### Calculated density of states near the Fermi level and Fermi velocity across crystals that contain ruthenium

Using FLEUR MaX-R8.1 with WC, we calculated the density of states near the Fermi level and Fermi velocity of 8 crystals that contain ruthenium, and the results are collected in the table. All crystal structures had been relaxed with r2SCAN before these calculations. The mean atomic mass needs no calculation beyond the formula itself.

```
crystal   structure  DOS within 0.2 eV of the Fermi level (states/eV per atom)  mean atomic mass (u)  mean Fermi velocity (×10⁵ m/s)
IrRu3          Pmm2                                                        0.8                   124                           5.813
IrRu          P-3m1                                                        0.9                   147                           5.151
Rh2Ru          Immm                                                        0.9                   102                           4.948
TaAl2Ru       I-4m2                                                        0.5                    84                           4.336
NbAlRhRu       P4mm                                                        0.6                    81                           4.080
NiRu2     CdI2 type                                                        1.4                    87                           3.620
NbAlNiRu       P4mm                                                        0.9                    70                           3.251
AlRu3          Immm                                                        0.9                    83                           3.201
```

- At 5.813 ×10⁵ m/s, the Fermi velocity of IrRu3 is the highest listed. AlRu3 sits at the other end with 3.201 ×10⁵ m/s.
- Mean atomic mass and Fermi velocity tend to rise together here: where the mean atomic mass is higher, the Fermi velocity is usually higher too.
- For IrRu (mean atomic mass 147 u, Fermi velocity 5.151 ×10⁵ m/s) and IrRu3 (mean atomic mass 124 u, Fermi velocity 5.813 ×10⁵ m/s), the tendency fails: the higher mean atomic mass belongs to IrRu, yet its Fermi velocity is lower.
- The 4 crystals that contain aluminium have a mean Fermi velocity of 3.717 ×10⁵ m/s, the others one of 4.883 ×10⁵ m/s.
- TaAl2Ru and AlRu3 have nearly the same mean atomic mass (84 u and 83 u) but clearly different Fermi velocity: 4.336 ×10⁵ m/s against 3.201 ×10⁵ m/s.